# Calculated minimum direct gap and mean nearest-neighbour distance of films with (100) faces

Table below has 8 films with (100) faces. Columns: minimum direct gap and mean nearest-neighbour distance. All values calculated with LDA in VASP 6.6.1.

```
crystal         crystal structure                     film  minimum direct gap (eV)  mean nearest-neighbour distance (Å)
Li2HfO3(100)                 C2/m                    4.7 Å                    4.601                               2.0617
LaLuO3(100)                  Pnma                   11.8 Å                    3.351                               2.1669
AlGaO3(100)                  C2/m                   11.5 Å                    3.254                               1.8293
Zr2Hf3O10(100)                  –   9 Å, Zr at the surface                    2.986                               2.0444
Zn5TeS4(100)                I-4m2                    3.9 Å                    1.675                               2.2438
MgGeN2(100)                Pna2_1                    5.5 Å                    1.596                               1.8128
BaCu2PbO3(100)                  –  13 Å, Pb at the surface                    1.051                               1.9521
NaAg2SbS4(100)              I-42m                   15.2 Å                    0.970                               2.4116
```

Minimum direct gap shows no clear dependence on mean nearest-neighbour distance in these rows. Average minimum direct gap: 3.049 eV over the 5 crystals that contain oxygen, 1.414 eV over all others.